## Crystals that contain antimony: calculated estimated Vickers hardness, formation energy and Debye temperature

Listed below are 18 crystals that contain antimony together with their estimated Vickers hardness, formation energy and Debye temperature. These values were obtained from calculations with PET-OMat-S performed in UPET 0.3.1.

| crystal | estimated Vickers hardness (GPa) | formation energy (eV/atom) | elastic Debye temperature (K) |
|---|---|---|---|
| AlIn4Sb5 (R3m) | 2.7 | -0.108 | 188 |
| AlIn5Sb3As3 (P3m1) | 3.1 | -0.160 | 208 |
| AlGaInSb3 (Cc) | 3.6 | -0.125 | 228 |
| Ga3In2Sb4As (Cm) | 3.7 | -0.149 | 224 |
| AlIn5SbAs4P (Pm) | 3.8 | -0.223 | 241 |
| Al4InSb5 (Imm2) | 3.8 | -0.134 | 251 |
| GaIn4SbAs4 (Imm2) | 3.9 | -0.218 | 236 |
| Ga3InSb3As (Amm2) | 3.9 | -0.164 | 237 |
| Ga3InSb2As2 (Amm2) | 4.2 | -0.181 | 250 |
| GaAlSb2 (R3m) | 4.4 | -0.143 | 264 |
| AlInBSb3 (Cc) | 4.4 | 0.159 | 261 |
| AlGa4Sb5 (I-4) | 4.5 | -0.141 | 259 |
| Al4Sb3As (P-43m) | 4.6 | -0.210 | 298 |
| Al2SbAs (P3m1) | 4.8 | -0.273 | 318 |
| Al2InSbP2 (I-4m2) | 5.0 | -0.298 | 331 |
| Al3Sb2P (Imm2) | 5.0 | -0.275 | 332 |
| Al4SbAs3 (Amm2) | 5.4 | -0.370 | 348 |
| Al8SbAs7 (Pmm2) | 5.7 | -0.426 | 366 |

The formation energy and the estimated Vickers hardness tended to move in opposite directions: where the formation energy was higher, the estimated Vickers hardness was usually lower. A comparison of AlInBSb3 and AlIn5Sb3As3 gave a contrary result: AlInBSb3 had a higher formation energy (0.159 eV/atom, against -0.160 eV/atom for AlIn5Sb3As3), but its estimated Vickers hardness was higher (4.4 GPa, against 3.1 GPa).